# Table of Fermi velocities for crystals of three elements

For 10 crystals of three elements, the Fermi velocities were computed with PBE using CP2K, and the results are given in the table. Before these calculations, all structures had been relaxed using PBEsol. Values of the mean atomic mass come from the chemical formula alone and are not outputs of the calculations.

\begin{tabular}{lrrr}
\hline
crystal & structure & mean atomic mass (u) & mean Fermi velocity (×10⁵ m/s) \\
\hline
Ti2MnCo & P4/mmm & 52 & 2.6 \\
Ta2GaMo & Heusler & 132 & 2.9 \\
MnGa2Fe & P4/mmm & 63 & 3.1 \\
ZrTaSi2 & R-3m & 82 & 4.4 \\
InAgSn & Amm2 & 114 & 11.2 \\
W2CO & P3m1 & 99 & 2.9 \\
Si2GeC & P3m1 & 35 & 5.4 \\
Al2NiRu & P4/mmm & 53 & 5.3 \\
TaNbW2 & P2/m & 160 & 5.9 \\
TiWC2 & R-3m & 64 & 6.1 \\
\hline
\end{tabular}

Of the crystals listed, InAgSn has the highest Fermi velocity, at 11.2 ×10⁵ m/s, and Ti2MnCo has the lowest, at 2.6 ×10⁵ m/s. The Fermi velocity and the mean atomic mass of these crystals show no evident connection.